## Calculated mean nearest-neighbour distance, bulk modulus, Poisson's ratio and minimum optical phonon frequency of crystals of space group C222

Here we compare 11 crystals of space group C222. For each one the table gives the mean nearest-neighbour distance, bulk modulus, Poisson's ratio and minimum optical phonon frequency. The values come from PET-MAD-S 1.6 calculations in UPET.

| crystal | mean nearest-neighbour distance (Å) | bulk modulus (GPa) | Poisson's ratio | min. optical phonon at Γ (cm⁻¹) |
|---|---|---|---|---|
| Zr3HfO8 | 2.0705 | 176 | 0.421 | 110 |
| Ti2VWSi8 | 2.4965 | 160 | 0.173 | 159 |
| Ti2NbVSi8 | 2.5040 | 148 | 0.164 | 199 |
| Ta2NbGe6 | 2.6547 | 140 | 0.176 | 112 |
| Ti2TaGe6 | 2.6391 | 118 | 0.204 | 101 |
| Ti2VGe6 | 2.6019 | 117 | 0.206 | 107 |
| Ti2NbGe6 | 2.6379 | 117 | 0.200 | 107 |
| ZnGa8Pt | 2.5443 | 71 | 0.397 | 18 |
| In3AsP2 | 2.5732 | 61 | 0.304 | 57 |
| In8CuAg3 | 2.8589 | 59 | 0.389 | 30 |
| AuPtSn8 | 2.8201 | 54 | 0.321 | 45 |

Ti2NbVSi8 shows the lowest Poisson's ratio, 0.164. Zr3HfO8 shows the highest, 0.421. As a rule, a higher minimum optical phonon frequency comes with a lower Poisson's ratio. The rule is a tendency, not a law.

An exception is Zr3HfO8 against In3AsP2: Zr3HfO8 has the higher minimum optical phonon frequency of the two (110 cm⁻¹ against 57 cm⁻¹), yet its Poisson's ratio of 0.421 is higher than that of In3AsP2 (0.304). A similar minimum optical phonon frequency does not mean a similar Poisson's ratio. Zr3HfO8 has 110 cm⁻¹ and Ta2NbGe6 has 112 cm⁻¹, but the Poisson's ratio is 0.421 for Zr3HfO8 and 0.176 for Ta2NbGe6. The 5 crystals that contain titanium have a mean Poisson's ratio of 0.189. The others have a mean of 0.335.